### Maximum atomic spin moment and work function for a set of films that contain indium

Below are maximum atomic spin moment and work function of 10 films that contain indium, calculated with PBEsol using GPAW 26.7.0.

```
crystal,crystal structure,film,max. spin moment of an atom (μB),work function (eV)
Mn2AlInGe2(001),–,"12 Å, In at the surface",1.78,4.63
MgMn2InGe2(100),–,"8 Å, In at the surface",2.80,4.53
In2Fe3Rh5(110),–,"10 Å, In at the surface",3.14,4.42
InFe(001),–,"7 Å, Fe at the surface",2.63,4.36
MnAlInCo(110),–,"8 Å, In at the surface",2.55,4.36
InFe4Sn3(10-11),–,"8 Å, In at the surface",2.31,4.31
Ti9InSn2(0001),–,"7 Å, Sn at the surface",0.57,4.30
InCo2Sb(100),P2_1,14.8 Å,1.03,4.23
InCoAuBi(010),Pmn2_1,21.3 Å,0.77,4.20
Ti2In4Cd(100),–,"10 Å, Cd at the surface",0.74,3.99
```

- Crystals with a larger work function mostly have a larger maximum atomic spin moment as well.
- The trend does not hold for Mn2AlInGe2(001) and InFe(001). Although the work function of Mn2AlInGe2(001) is larger (4.63 eV versus 4.36 eV), its maximum atomic spin moment is smaller (1.78 μB versus 2.63 μB).
- Close in work function, at 4.31 eV and 4.30 eV, the crystals InFe4Sn3(10-11) and Ti9InSn2(0001) are far apart in maximum atomic spin moment, at 2.31 μB and 0.57 μB.
- The largest maximum atomic spin moment in the table belongs to In2Fe3Rh5(110), at 3.14 μB, and the smallest to Ti9InSn2(0001), at 0.57 μB.
- For the 3 entries that contain iron, the mean maximum atomic spin moment comes to 2.69 μB, while the rest come to 1.46 μB.